## Minimum direct gaps computed for crystals of three elements

For 13 crystals of three elements I have put together the minimum direct gaps below. None of these numbers are measured. They come from r2SCAN0 calculations run in the unnamed plane-wave code. The crystal structures themselves had been relaxed beforehand with a different method, PBE. I should add that the mean atomic mass was not calculated in the runs. You get it from the formula alone.

| crystal | structure | minimum direct gap (eV) | mean atomic mass (u) |
|---|---|---|---|
| Sc7InN8 | C2/m | 3.1 | 34 |
| AlGa5N6 | P3m1 | 4.2 | 38 |
| ScAlO3 | R3c | 7.9 | 24 |
| MgCo2O4 | spinel | 5.6 | 29 |
| Sc7AlN8 | C2/m | 3.2 | 28 |
| ScTaO4 | C2/c | 6.6 | 48 |
| MgCo2O4 | Pmmn | 5.1 | 29 |
| GaBSb2 | P-4m2 | 1.2 | 81 |
| Ga5InN6 | P3m1 | 2.8 | 46 |
| GaInSb2 | P-4m2 | 0.8 | 107 |
| Sc7GaN8 | C2/m | 3.1 | 31 |
| YGa5N6 | P3m1 | 3.5 | 43 |
| Si3GeO8 | P2/m | 6.9 | 24 |

The mean atomic mass and the minimum direct gap mostly move in opposite directions here, with a higher mean atomic mass usually meaning a smaller minimum direct gap. Compare ScTaO4 with Sc7AlN8: the mean atomic mass is 48 u for ScTaO4 and 28 u for Sc7AlN8, so ScTaO4 has the higher mean atomic mass. Even so, its minimum direct gap of 6.6 eV is larger than the 3.2 eV of Sc7AlN8.